For 12 films with (110) faces that contain germanium, the mean nearest-neighbour distance and surface energy were calculated with MACE-MPA-0 in MACE, and the results are collected in the following table.

<table>
<tr><th>crystal</th><th>crystal structure</th><th>film</th><th>mean nearest-neighbour distance (Å)</th><th>surface energy (J/m²)</th></tr>
<tr><td>TiSiGe(110)</td><td>F222</td><td>8.5 Å</td><td>2.5497</td><td>1.9</td></tr>
<tr><td>TiNiGe(110)</td><td>half-Heusler</td><td>11.9 Å</td><td>2.3915</td><td>1.8</td></tr>
<tr><td>FeCo2Ge(110)</td><td>Heusler</td><td>8.0 Å</td><td>2.4464</td><td>1.7</td></tr>
<tr><td>ScTaGe4(110)</td><td>F222</td><td>8.8 Å</td><td>2.6367</td><td>1.4</td></tr>
<tr><td>MnNi2Ge(110)</td><td>Heusler</td><td>6.1 Å</td><td>2.4708</td><td>1.3</td></tr>
<tr><td>NiGe(110)</td><td>Pnma</td><td>4.3 Å</td><td>2.3886</td><td>1.3</td></tr>
<tr><td>GeO2(110)</td><td>rutile</td><td>9.4 Å</td><td>1.8714</td><td>1.0</td></tr>
<tr><td>GeSnO4(110)</td><td>I4_1md</td><td>9.4 Å</td><td>1.9095</td><td>0.9</td></tr>
<tr><td>Ni2SiGe(110)</td><td>Pmm2</td><td>6.8 Å</td><td>2.3599</td><td>0.8</td></tr>
<tr><td>NiPdSiGe(110)</td><td>Pmm2</td><td>7.0 Å</td><td>2.4615</td><td>0.7</td></tr>
<tr><td>CoPdSiGe(110)</td><td>P4mm</td><td>7.0 Å</td><td>2.3739</td><td>0.7</td></tr>
<tr><td>GePb(110)</td><td>zinc blende</td><td>6.8 Å</td><td>2.7773</td><td>0.4</td></tr>
</table>

Among the crystals listed, TiSiGe(110) has the highest surface energy, at 1.9 J/m², whereas the lowest surface energy, 0.4 J/m², belongs to GePb(110). Within this set of crystals, the surface energy shows no evident dependence on the mean nearest-neighbour distance. A nearly equal mean nearest-neighbour distance is found for TiNiGe(110) (2.3915 Å) and CoPdSiGe(110) (2.3739 Å), whereas the surface energy is 1.8 J/m² for the former and 0.7 J/m² for the latter.